### Computed electron affinity, minimum direct gap and ionisation energy of films that contain gallium

We run LAK calculations in VASP 6.6.1 on 9 films that contain gallium and collect their electron affinity, minimum direct gap and ionisation energy in the table below. We take the crystal structures as relaxed beforehand with r2SCAN, and compute everything here on top of them.

```
crystal           crystal structure    film  electron affinity (eV)  minimum direct gap (eV)  ionisation energy (eV)
Al2Ga3InSb6(010)                 Cm  19.7 Å                     3.9                     0.87                   4.763
Al2GaSb3(010)                  Imm2  19.6 Å                     3.9                     1.52                   4.877
GaSb(10-10)                wurtzite   3.7 Å                     3.6                     1.88                   5.055
GaIn4As5(11-20)                 R3m   6.4 Å                     4.4                     1.10                   5.202
GaAs(110)               zinc blende   8.0 Å                     3.8                     1.83                   5.270
GaBP2(11-20)                    R3m   7.1 Å                     4.5                     1.44                   5.696
GaP(110)                zinc blende  11.5 Å                     4.0                     2.43                   5.729
GaInP2(11-20)                  P3m1   8.0 Å                     3.6                     2.38                   5.775
GaAlN2(11-20)                   R3m   9.4 Å                     3.3                     2.70                   5.869
```

Minimum direct gap and ionisation energy tend to move together here: a larger minimum direct gap usually comes with a higher ionisation energy. GaSb(10-10) breaks this: its minimum direct gap is 1.88 eV against 1.44 eV for GaBP2(11-20), so it has the larger minimum direct gap, yet its ionisation energy of 5.055 eV is lower than the 5.696 eV of GaBP2(11-20). The 3 crystals that contain antimony have a mean minimum direct gap of 1.42 eV, and the others have one of 1.98 eV. If we scan the minimum direct gap column, GaAlN2(11-20) comes out on top and Al2Ga3InSb6(010) ends up at the bottom.